## Point defects in crystals that contain gallium: calculated defect formation energy and density of states near the Fermi level

Here we gather the calculated defect formation energy and density of states near the Fermi level of 6 point defects in crystals that contain gallium. Every value was obtained with PBE using Quantum ESPRESSO.

| crystal | crystal structure | defect | defect formation energy (eV) | DOS within 0.4 eV of the Fermi level (states/eV per atom) |
|---|---|---|---|---|
| GaInAsN | R3m | As-on-Ga antisite, cell of 28 atoms | 1.8 | 0.2 |
| Al2Ga4PN5 | P3m1 | Ga vacancy (site 3 of 4), cell of 35 atoms | -0.7 | 0.1 |
| AlGa3AsN3 | P3m1 | Ga-on-As antisite, cell of 32 atoms | -0.4 | 0.1 |
| AlGaNi2 | Heusler | Al-on-Ni antisite, cell of 32 atoms | 1.5 | 0.4 |
| Ga4P3N | P-43m | Cu interstitial, cell of 33 atoms | 1.3 | 0.1 |
| GaIn3Pt2 | P-4m2 | In vacancy (site 2 of 3), cell of 23 atoms | 1.4 | 0.4 |

On the whole, the density of states near the Fermi level and the defect formation energy rise together: where the density of states near the Fermi level is higher, the defect formation energy is mostly higher too, with some exceptions. The In vacancy in GaIn3Pt2 and the As-on-Ga antisite in GaInAsN run against this tendency. The In vacancy in GaIn3Pt2 has the higher density of states near the Fermi level (0.4 states/eV per atom against 0.2 states/eV per atom), while its defect formation energy of 1.4 eV is lower than the 1.8 eV of the As-on-Ga antisite in GaInAsN.